For 9 crystals that contain lutetium, the densities of states near the Fermi level are given in the following table. The values were obtained from calculations with r2SCAN in VASP 6.6.1. The mean atomic mass in the table is not a result of the calculations. It follows directly from the formula.

```
crystal    structure  DOS within 0.2 eV of the Fermi level (states/eV per atom)  mean atomic mass (u)
LuInAu2      Heusler                                                      0.387                170.93
LuPtSn         P-62m                                                      0.292                162.92
LuInPd         P-62m                                                      0.589                132.07
LuAg2         I4/mmm                                                      0.324                130.24
LuZn       CsCl type                                                      0.645                120.17
LuPdGe        P6_3mc                                                      0.619                118.01
LuMg       CsCl type                                                      0.953                 99.64
LuRh3B         Pm-3m                                                      0.651                 98.90
LuPb2AsS6     P4/mmm                                                      0.697                 85.67
```

The density of states near the Fermi level ranges from 0.292 states/eV per atom for LuPtSn to 0.953 states/eV per atom for LuMg. It can be seen that density of states near the Fermi level and mean atomic mass mostly run in opposite directions: the crystals with a higher density of states near the Fermi level usually have a lower mean atomic mass. Not all crystals follow the trend, as LuInAu2 and LuPtSn show. The density of states near the Fermi level is higher for LuInAu2 (0.387 states/eV per atom versus 0.292 states/eV per atom), but the mean atomic mass of LuInAu2, 170.93 u, is higher than that of LuPtSn, 162.92 u.